**Crystals of three elements: volume per atom and density**

The following table contains calculated values of volume per atom and density for 16 crystals of three elements. The calculations were carried out in VASP 6.6.1 with PBE. The mean atomic mass in the table is not a result of the calculations. It follows directly from the formula.

<table>
<tr><th>crystal</th><th>volume per atom (Å³)</th><th>mean atomic mass (u)</th><th>density (g/cm³)</th></tr>
<tr><td>HfAl3O4 (Im-3m)</td><td>10.9</td><td>40.43</td><td>6.17</td></tr>
<tr><td>Mg3CdS2 (P6_3/mmc)</td><td>20.4</td><td>41.57</td><td>3.39</td></tr>
<tr><td>TaPtCl (P4/nmm)</td><td>17.2</td><td>137.16</td><td>13.20</td></tr>
<tr><td>Sn2TeSe (P4/mmm)</td><td>30.4</td><td>111.00</td><td>6.05</td></tr>
<tr><td>Sn2TeS (I4mm)</td><td>31.7</td><td>99.27</td><td>5.19</td></tr>
<tr><td>Li2TiO2 (Immm)</td><td>10.6</td><td>18.75</td><td>2.94</td></tr>
<tr><td>ZnBe4Se (P4/mmm)</td><td>13.3</td><td>30.07</td><td>3.76</td></tr>
<tr><td>CaHfTe3 (cubic perovskite)</td><td>35.0</td><td>120.27</td><td>5.71</td></tr>
<tr><td>Pb3TeSe2 (I4/mmm)</td><td>32.0</td><td>151.19</td><td>7.85</td></tr>
<tr><td>Li4HgS3 (P3m1)</td><td>17.9</td><td>40.57</td><td>3.75</td></tr>
<tr><td>In3B2As (P-6m2)</td><td>21.1</td><td>73.50</td><td>5.78</td></tr>
<tr><td>LaHfF5 (P4/mmm)</td><td>12.9</td><td>58.91</td><td>7.60</td></tr>
<tr><td>In2Te2O (P6_3/mmc)</td><td>24.5</td><td>100.17</td><td>6.78</td></tr>
<tr><td>Al2GaN3 (I-4m2)</td><td>11.0</td><td>27.62</td><td>4.16</td></tr>
<tr><td>Li4LuAl2 (F-43m)</td><td>19.3</td><td>36.67</td><td>3.16</td></tr>
<tr><td>LiAl3O (P3m1)</td><td>13.5</td><td>20.78</td><td>2.56</td></tr>
</table>

The largest volume per atom in the table is found for CaHfTe3 (35.0 Å³), and the smallest volume per atom for Li2TiO2 (10.6 Å³). As a rule, crystals with a higher mean atomic mass are seen to have a larger volume per atom as well, although there are exceptions. The trend does not hold everywhere. Compared with LiAl3O, HfAl3O4 has a higher mean atomic mass (40.43 u against 20.78 u), but its volume per atom is smaller (10.9 Å³ against 13.5 Å³). If only the 5 crystals that contain tellurium are considered, a mean volume per atom of 30.7 Å³ is obtained, compared with 15.3 Å³ for the remaining crystals. With PBE, the volume is usually overestimated slightly. As a result, the density is usually slightly too low.